For this part of the report we calculated the net spin moment per atom, density of states near the Fermi level and degree of spin polarisation near the Fermi level of 13 crystals of space group Amm2 using r2SCAN in the unnamed code, and the results are collected in the table. The structures we used were relaxed beforehand with a different method, PBEsol.

\begin{tabular}{lrrr}
\hline
crystal & net moment per atom (μB) & DOS within 0.2 eV of the Fermi level (states/eV per atom) & degree of spin polarisation (\%) \\
\hline
GdY5 & 1.84 & 0.83 & 5.2 \\
Fe3CoNiPd & 1.87 & 0.80 & 65.8 \\
Fe3CoCuPd & 1.77 & 0.60 & 51.7 \\
Fe3CoAuPd & 1.82 & 0.58 & 56.2 \\
Y2Mn2AlSb & 1.18 & 0.51 & 28.9 \\
Fe3NiSi2 & 1.06 & 0.43 & 19.6 \\
Co2Pd4Si3 & 0.22 & 0.41 & 41.5 \\
VMnB2 & 0.50 & 0.39 & 31.3 \\
FeNi3B4 & 0.18 & 0.33 & 17.4 \\
Ta2Cr3CN4 & 0.16 & 0.31 & 50.2 \\
NbMnB2 & 0.57 & 0.29 & 20.3 \\
FeNiB2 & 0.35 & 0.26 & 18.4 \\
VWO5 & 0.13 & 0.22 & 85.0 \\
\hline
\end{tabular}

GdY5 comes out with the highest density of states near the Fermi level in the table, 0.83 states/eV per atom, while VWO5 has the lowest, 0.22 states/eV per atom. When we compare the net spin moment per atom with the density of states near the Fermi level, we see that a larger net spin moment per atom usually comes with a higher density of states near the Fermi level. This does not hold for NbMnB2 and Co2Pd4Si3, though: the net spin moment per atom of NbMnB2 is larger (0.57 μB compared with 0.22 μB), yet its density of states near the Fermi level is lower than that of Co2Pd4Si3 (0.29 states/eV per atom compared with 0.41 states/eV per atom). GdY5 and Fe3CoAuPd have nearly the same net spin moment per atom (1.84 μB and 1.82 μB), but their densities of states near the Fermi level are clearly different (0.83 states/eV per atom and 0.58 states/eV per atom). We split the table into the 4 crystals that contain boron and the others. The mean density of states near the Fermi level is 0.32 states/eV per atom for the first group and 0.52 states/eV per atom for the second.